**Table: formation energy and minimum direct gap of crystals of four elements**

For 16 crystals of four elements, the table lists formation energy and minimum direct gap. These are calculated values, obtained with PBEsol in GPAW. Unlike the other values, the mean atomic mass does not depend on the calculations, only on the formula.

```json
[
  {"crystal": "Zn4HgSe2S3", "structure": "Cm", "mean atomic mass (u)": 72, "formation energy (eV/atom)": -0.622, "minimum direct gap (eV)": 0.21},
  {"crystal": "NbSn2BiO6", "structure": "Pmm2", "mean atomic mass (u)": 64, "formation energy (eV/atom)": -1.650, "minimum direct gap (eV)": 1.72},
  {"crystal": "ZrSnPb2Se6", "structure": "Cm", "mean atomic mass (u)": 110, "formation energy (eV/atom)": -0.550, "minimum direct gap (eV)": 0.80},
  {"crystal": "CdSi2PbO7", "structure": "C2", "mean atomic mass (u)": 44, "formation energy (eV/atom)": -1.962, "minimum direct gap (eV)": 1.60},
  {"crystal": "LaAlBi2O6", "structure": "R3", "mean atomic mass (u)": 68, "formation energy (eV/atom)": -2.131, "minimum direct gap (eV)": 2.79},
  {"crystal": "ZrGePbO6", "structure": "P2", "mean atomic mass (u)": 52, "formation energy (eV/atom)": -1.754, "minimum direct gap (eV)": 2.26},
  {"crystal": "CsTlICl", "structure": "P4mm", "mean atomic mass (u)": 125, "formation energy (eV/atom)": -1.356, "minimum direct gap (eV)": 2.42},
  {"crystal": "MgCd2AsP", "structure": "P3m1", "mean atomic mass (u)": 71, "formation energy (eV/atom)": -0.224, "minimum direct gap (eV)": 0.17},
  {"crystal": "MgZn8CdO10", "structure": "P3m1", "mean atomic mass (u)": 41, "formation energy (eV/atom)": -1.522, "minimum direct gap (eV)": 0.25},
  {"crystal": "Hg4Pb4SeS7", "structure": "Cm", "mean atomic mass (u)": 121, "formation energy (eV/atom)": -0.263, "minimum direct gap (eV)": 1.05},
  {"crystal": "BaHf2PbO6", "structure": "P4/mmm", "mean atomic mass (u)": 80, "formation energy (eV/atom)": -2.964, "minimum direct gap (eV)": 3.54},
  {"crystal": "CsKPb2Cl6", "structure": "P4/mmm", "mean atomic mass (u)": 80, "formation energy (eV/atom)": -1.500, "minimum direct gap (eV)": 1.77},
  {"crystal": "SrZr2PbO6", "structure": "Fm-3m", "mean atomic mass (u)": 57, "formation energy (eV/atom)": -2.919, "minimum direct gap (eV)": 3.06},
  {"crystal": "HfGeN2O", "structure": "Cc", "mean atomic mass (u)": 59, "formation energy (eV/atom)": -1.263, "minimum direct gap (eV)": 3.35},
  {"crystal": "ZrHfGe2O6", "structure": "Pmm2", "mean atomic mass (u)": 51, "formation energy (eV/atom)": -2.325, "minimum direct gap (eV)": 1.89},
  {"crystal": "LuCuPI", "structure": "P3m1", "mean atomic mass (u)": 99, "formation energy (eV/atom)": -0.618, "minimum direct gap (eV)": 1.56}
]
```

BaHf2PbO6 has the largest minimum direct gap in the table, at 3.54 eV, and MgCd2AsP the smallest, at 0.17 eV. In most cases a larger minimum direct gap goes with a lower formation energy, although there are exceptions. HfGeN2O goes against this: its minimum direct gap is larger than that of CdSi2PbO7 (3.35 eV against 1.60 eV), yet its formation energy is higher (-1.263 eV/atom against -1.962 eV/atom). There's a further case with CsTlICl and NbSn2BiO6. Of the two, CsTlICl has the larger minimum direct gap, 2.42 eV compared with 1.72 eV, but its formation energy of -1.356 eV/atom is higher than the -1.650 eV/atom of NbSn2BiO6. Split the table into the 3 crystals that contain hafnium and the rest, and the mean minimum direct gap is 2.93 eV in the first group and 1.51 eV in the second.